**Calculated values of distance to the site's neighbours and substitution energy: indium-doped crystals that contain cadmium**

The following values of distance to the site's neighbours and substitution energy for 12 indium-doped crystals that contain cadmium are calculated, not measured. The calculations used PET-MAD-S 1.6 as implemented in UPET.

\begin{tabular}{lrrrr}
\hline
crystal & crystal structure & defect & mean distance to neighbours (Å) & substitution energy (eV) \\
\hline
CdO & rock salt & In-doped, cell of 32 atoms & 2.231 & -1.453 \\
Zn2CdO3 & P3m1 & In-doped, cell of 36 atoms & 2.056 & -1.260 \\
ZnCdO2 & R-3m & In-doped, cell of 28 atoms & 2.217 & -1.088 \\
CdSnO3 & R-3 & In-doped, cell of 40 atoms & 2.230 & -0.971 \\
MgCdHgS3 & P3m1 & In-doped, cell of 24 atoms & 2.493 & -0.927 \\
HgCdTe2 & P3m1 & In-doped, cell of 36 atoms & 2.833 & -0.724 \\
ZnCdHgTe3 & P3m1 & In-doped, −2.4\% biaxial strain in the (0001) plane, cell of 24 atoms & 2.788 & -0.525 \\
Li2CdAu & Heusler & In-doped, cell of 32 atoms & 2.761 & -0.132 \\
CdSnSe2 & P4/mmm & In-doped, cell of 32 atoms & 3.086 & 0.083 \\
Cd & hcp & In-doped, cell of 36 atoms & 3.204 & 0.167 \\
CdSiAs2 & I-42d & In-doped, cell of 32 atoms & 2.674 & 0.206 \\
Mg2Cd3Te5 & R3m & In-doped, cell of 30 atoms & 2.847 & 1.642 \\
\hline
\end{tabular}

The distance to the site's neighbours is largest for In-doped Cd, at 3.204 Å, and smallest for In-doped Zn2CdO3, at 2.056 Å. The distance to the site's neighbours and the substitution energy tend to go up and down together across the table.

Compare In-doped CdSiAs2 and In-doped HgCdTe2: the substitution energy is higher for In-doped CdSiAs2 (0.206 eV as opposed to -0.724 eV), yet the distance to the site's neighbours of In-doped CdSiAs2 is smaller, at 2.674 Å against 2.833 Å. Among the 4 crystals that contain oxygen, the distance to the site's neighbours averages 2.183 Å. Among the remaining crystals it averages 2.836 Å. The defects are neutral, and their energies are for atoms exchanged with the pure elements.